We look at 6 point defects in crystals that contain germanium. Their maximum atomic spin moment and gap between filled and empty levels were calculated with TASK. The code was VASP 6.6.1. Geometry: relaxed with r2SCAN before the calculations shown here.

```
crystal     crystal structure                                      defect  max. spin moment of an atom (μB)  gap between filled and empty levels (eV)
SiGe3Sn2N8                R3m                Ge vacancy, cell of 27 atoms                             0.624                                     0.000
SiGeN2O                    Cc                                      25% Ga                             0.282                                     0.000
SiGe4SnN8                 I-4                  In-doped, cell of 28 atoms                             0.393                                     0.343
SiGe5N8                    Pm  Ge vacancy (site 3 of 5), cell of 27 atoms                             0.699                                     0.505
La2MgGeO6                 R-3                  In-doped, cell of 40 atoms                             0.068                                     0.000
Ge3N4                    P31c                  Nb-doped, cell of 28 atoms                             0.763                                     0.453
```

Crystals with a larger gap between filled and empty levels mostly have a larger maximum atomic spin moment as well. Compare In-doped SiGe4SnN8 with the Ge vacancy in SiGe3Sn2N8. In-doped SiGe4SnN8 has the larger gap between filled and empty levels: 0.343 eV against 0.000 eV. Its maximum atomic spin moment is smaller, though: 0.393 μB against 0.624 μB.